## Calculated densities of states near the Fermi level of crystals that contain carbon

The table lists the densities of states near the Fermi level of 13 crystals that contain carbon, as calculated with WC in Quantum ESPRESSO. The calculations were done on structures that had previously been relaxed with PBEsol. The mean atomic mass is not a calculated result but follows from the formula.

| crystal | structure | mean atomic mass (u) | DOS within 0.2 eV of the Fermi level (states/eV per atom) |
|---|---|---|---|
| LiC | WC type | 9.48 | 0.333 |
| Si7C | Cm | 26.08 | 0.069 |
| Ti3CN2 | Immm | 30.60 | 0.352 |
| ZrTiC2 | I4_1/amd | 40.78 | 0.151 |
| Si2GeSnC2 | P3m1 | 45.26 | 0.142 |
| TaNb2CN2 | C2 | 67.80 | 0.434 |
| Nb2WCN2 | C2 | 68.28 | 0.118 |
| ZrHfC2 | I4_1/amd | 73.43 | 0.143 |
| TiTa3NbC5 | R3m | 74.37 | 0.294 |
| CrW3C2N2 | Fmm2 | 81.94 | 0.377 |
| VW3CN3 | P3m1 | 82.06 | 0.432 |
| TaNbC | P3m1 | 95.29 | 0.303 |
| Hf3CN2 | Immm | 95.92 | 0.255 |

- In this table, mean atomic mass and density of states near the Fermi level do not appear to be related in any clear way.
- For ZrHfC2 and TiTa3NbC5, almost equal values of mean atomic mass are found, 73.43 u and 74.37 u, while the density of states near the Fermi level differs clearly: 0.143 states/eV per atom against 0.294 states/eV per atom.
- Averaged over the 6 crystals that contain nitrogen, the density of states near the Fermi level is 0.328 states/eV per atom. For the remaining crystals, the average is 0.205 states/eV per atom.